Computed values of the maximum zone-centre phonon frequency without LO shift and minimum direct gap are given for 15 crystals that contain oxygen. We used LDA within Quantum ESPRESSO 7.5.

```
crystal              max. phonon at Γ, no LO shift (cm⁻¹)  minimum direct gap (eV)
SnO2 (I4_1/amd)                                    742.61                     2.06
MgSiO3 (R-3)                                       786.32                     6.53
TiSiO4 (Cmmm)                                      870.70                     1.04
Mg2SiGeO6 (R3)                                     746.68                     5.10
HfO2 (P4_2/nmc)                                    680.99                     4.68
BaO (P6_3/mmc)                                     273.21                     2.01
Ba2CaWO6 (I4/m)                                    839.93                     3.00
RbKSn2O3 (R-3m)                                    721.62                     0.82
NaTaSO2 (P4/mmm)                                   541.50                     1.32
MgO (zinc blende)                                  519.79                     3.75
Na2O (antifluorite)                                309.98                     2.17
GeO2 (Fd-3m)                                      1111.03                     3.05
Ta2O5 (Cmmm)                                       883.01                     2.75
LiNbO2 (P6_3/mmc)                                  720.90                     1.68
ZrTiGe2O6 (I4mm)                                   856.59                     2.46
```

Knowing the maximum zone-centre phonon frequency without LO shift of a crystal here does not indicate its minimum direct gap in any clear way. The mean maximum zone-centre phonon frequency without LO shift is 904.77 cm⁻¹ over the 3 crystals that contain germanium. It is 657.55 cm⁻¹ over the remaining crystals. Among these crystals, the maximum zone-centre phonon frequency without LO shift is highest for GeO2 (1111.03 cm⁻¹). It is lowest for BaO (273.21 cm⁻¹). SnO2 and Mg2SiGeO6 nearly match in maximum zone-centre phonon frequency without LO shift (742.61 cm⁻¹ against 746.68 cm⁻¹). In minimum direct gap they differ clearly (2.06 eV against 5.10 eV).